# Calculated density of states near the Fermi level, degree of spin polarisation near the Fermi level and maximum atomic spin moment of crystals that contain cobalt

The table lists the density of states near the Fermi level, degree of spin polarisation near the Fermi level and maximum atomic spin moment of 10 crystals that contain cobalt, calculated with optB88-vdW in VASP 6.6.1. Before these calculations, the structures had been relaxed with PBE. The column of mean atomic mass depends only on the formula of each crystal, not on the calculations.

| crystal | structure | mean atomic mass (u) | DOS within 0.2 eV of the Fermi level (states/eV per atom) | degree of spin polarisation (%) | max. spin moment of an atom (μB) |
|---|---|---|---|---|---|
| TaCo3Ir3Mo | Pm | 128.79 | 0.76 | 10.7 | 0.46 |
| Co2Pt4Ge3 | Amm2 | 124.01 | 0.70 | 39.4 | 0.69 |
| NbCo3Ir3Mo | Pm | 117.79 | 0.77 | 10.9 | 0.51 |
| Co3AgW2 | R-3m | 108.72 | 1.60 | 37.5 | 0.90 |
| ZnCo4Pb | P-6m2 | 84.72 | 1.70 | 63.9 | 1.55 |
| Nb2Co3Ag | R-3m | 78.41 | 1.75 | 20.5 | 1.15 |
| MnCoNi5Pt | Pmmm | 75.30 | 1.31 | 42.1 | 3.27 |
| Co3Ni4Cu | P2/m | 59.39 | 1.28 | 73.6 | 1.64 |
| FeCo3Ni4 | P2/m | 58.43 | 1.13 | 71.4 | 2.60 |
| Co2SiGe | P2_1/m | 54.65 | 0.61 | 23.1 | 0.33 |

The maximum atomic spin moment and the degree of spin polarisation near the Fermi level tend to increase together across the table. Although NbCo3Ir3Mo has a larger maximum atomic spin moment than Co2SiGe (0.51 μB and 0.33 μB), its degree of spin polarisation near the Fermi level of 10.9 % is lower than the 23.1 % of Co2SiGe. The 3 crystals in the table that contain nickel differ in mean degree of spin polarisation near the Fermi level from the others: 62.4 % compared with 29.4 %.